**Longitudinal speed of sound and mean nearest-neighbour distance of crystals of two elements**

This table holds calculated longitudinal speed of sound and mean nearest-neighbour distance for 8 crystals of two elements. The method was PBEsol, run in VASP 6.6.1.

```
crystal,structure,longitudinal speed of sound (km/s),mean nearest-neighbour distance (Å)
Si7Sn,Amm2,7.12,2.379
PtS,rock salt,4.29,2.487
HgPt,P4/mmm,3.49,2.869
NaAu2,cubic Laves,3.35,2.915
NaPb,P4/mmm,2.62,3.330
Y2O3,P-4m2,6.08,2.250
TcO3,ReO3 type,9.15,1.860
TaTe4,P4/mcc,2.89,2.866
```

- The largest mean nearest-neighbour distance belongs to NaPb, with 3.330 Å. The smallest mean nearest-neighbour distance belongs to TcO3, with 1.860 Å.
- Here mean nearest-neighbour distance and longitudinal speed of sound mostly move in opposite directions. A larger mean nearest-neighbour distance usually comes with a lower longitudinal speed of sound.
- Si7Sn is an exception. Its mean nearest-neighbour distance is larger than that of Y2O3 (2.379 Å against 2.250 Å). Yet its longitudinal speed of sound is higher: 7.12 km/s against 6.08 km/s.